## Computed lattice parameter a, maximum zone-centre phonon frequency without LO shift and minimum optical phonon frequency of crystals of space group P4/nmm

Below are the lattice parameter a, maximum zone-centre phonon frequency without LO shift and minimum optical phonon frequency of 8 crystals of space group P4/nmm. All values come from PET-OMat-S+D3(BJ) calculations run in UPET 0.3.1.

| crystal | a (Å) | max. phonon at Γ, no LO shift (cm⁻¹) | min. optical phonon at Γ (cm⁻¹) |
|---|---|---|---|
| YClO | 3.8953 | 514.63 | 96.94 |
| BiClO | 3.8966 | 483.49 | 72.14 |
| RbLiSe | 4.5403 | 358.38 | 70.92 |
| ZrSiTe | 3.7508 | 347.72 | 102.90 |
| KCdP | 4.4266 | 258.28 | 91.12 |
| RbCdP | 4.4884 | 250.58 | 73.06 |
| ZrGeTe | 3.8466 | 242.42 | 101.19 |
| CsCdP | 4.5282 | 240.58 | 60.73 |

The minimum optical phonon frequency mostly decreases as the lattice parameter a increases, with some exceptions. Compare RbLiSe and CsCdP: the lattice parameter a is 4.5403 Å for RbLiSe and 4.5282 Å for CsCdP, so RbLiSe has the larger lattice parameter a. Its minimum optical phonon frequency is nevertheless higher, at 70.92 cm⁻¹ against 60.73 cm⁻¹. Despite a similar lattice parameter a of 3.8953 Å for YClO and 3.8966 Å for BiClO, the two differ in minimum optical phonon frequency: 96.94 cm⁻¹ against 72.14 cm⁻¹.